**Crystals of space group C2/c compared by formation energy and volume per atom**

For 8 crystals of space group C2/c the table gives formation energy and volume per atom. The numbers were calculated with PBE, run in Quantum ESPRESSO 7.5. Unlike the other columns, the mean atomic mass is fixed by the formula rather than calculated.

| crystal | mean atomic mass (u) | formation energy (eV/atom) | volume per atom (Å³) |
|---|---|---|---|
| Cu2Te | 84.90 | 0.147 | 24.97 |
| Na2PbO2 | 57.04 | -1.172 | 20.40 |
| Zn3Sb2O8 | 43.67 | -1.220 | 15.92 |
| TiSiGe | 49.53 | -0.466 | 15.14 |
| Zn3As2O8 | 36.46 | -1.299 | 14.92 |
| Zn3P2O8 | 29.70 | -1.929 | 13.73 |
| MgGeO3 | 28.99 | -2.129 | 11.34 |
| Al2SiO5 | 20.26 | -2.817 | 8.73 |

The formation energy spans from Al2SiO5, at -2.817 eV/atom, to Cu2Te, at 0.147 eV/atom. On the whole, the crystals with a higher formation energy are also the ones with a higher mean atomic mass.

The trend fails for TiSiGe and Na2PbO2. TiSiGe leads in formation energy, -0.466 eV/atom to -1.172 eV/atom, and yet its mean atomic mass of 49.53 u is lower than the 57.04 u of Na2PbO2. Moving down the group, the formation energy climbs step by step: Zn3P2O8 -1.929 eV/atom, Zn3As2O8 -1.299 eV/atom, Zn3Sb2O8 -1.220 eV/atom.